The table below lists the change in volume per atom, distance to the site's neighbours and maximum gap near the Fermi level of 10 point defects in crystals that contain silicon. All values were calculated with r2SCAN in the unnamed code.

| crystal | crystal structure | defect | change in volume (%) | mean distance to neighbours (Å) | max. gap near the Fermi level (eV) |
|---|---|---|---|---|---|
| ZrSiO4 | I4_1/a | B-doped, cell of 60 atoms | −0.844 | 1.5034 | 4.354 |
| Mg2SiO4 | spinel | Se-doped, cell of 28 atoms | 8.142 | 2.1261 | 2.924 |
| Si3Ge5 | P3m1 | 5% Ga | 0.023 | 2.4074 | 0.366 |
| MgCdSi2As4 | I-4 | Sn-doped, cell of 40 atoms | 1.415 | 2.6677 | 1.015 |
| SiC | R3m | 14.3% In | 7.030 | 2.1740 | 0.521 |
| Ca2SiO4 | I4/mmm | 2.78% Se | 4.668 | 2.2097 | 4.205 |
| Mg2SiSnO6 | R3 | Sb-doped, cell of 40 atoms | 4.876 | 2.1030 | 2.949 |
| Si7Ge4Sn | Cm | 3.57% P | −0.224 | 2.3887 | 0.323 |
| SiO2 | P3_221 | Al-doped, cell of 54 atoms | 1.307 | 1.7296 | 6.270 |
| Si3N4 | P6_3/m | Li-doped, cell of 42 atoms | 1.601 | 1.8885 | 4.096 |

- The change in volume per atom ranges from −0.844 % for B-doped ZrSiO4 to 8.142 % for Se-doped Mg2SiO4.
- There is no clear connection between the change in volume per atom and the distance to the site's neighbours of these crystals.
- Averaged over the 3 crystals that contain magnesium, the change in volume per atom is 4.811 %, compared with 1.937 % for the rest.